The numbers below are calculated, not measured: basal-plane product of resistivity and mean free path, c-axis Drude plasma energy, density and Young's modulus for 6 crystals of space group P4/nmm, obtained with PBEsol in VASP.

```
crystal	basal-plane product of resistivity and mean free path (×10⁻¹⁶ Ω m²)	c-axis Drude plasma energy (eV)	density (g/cm³)	Young's modulus (GPa)
NbV	4.300	7.13	7.841	79.11
TiWN	5.620	2.35	11.599	289.42
AgPb	9.400	6.58	11.284	37.53
HfTiSi	10.083	3.17	8.422	180.73
NiIrGe	11.593	3.81	13.721	91.03
YTiGa	15.094	2.19	5.460	95.76
```

If you sort by density, NiIrGe comes out on top with 13.721 g/cm³ and YTiGa at the bottom with 5.460 g/cm³. There is no clear trend linking c-axis Drude plasma energy and density among the entries here.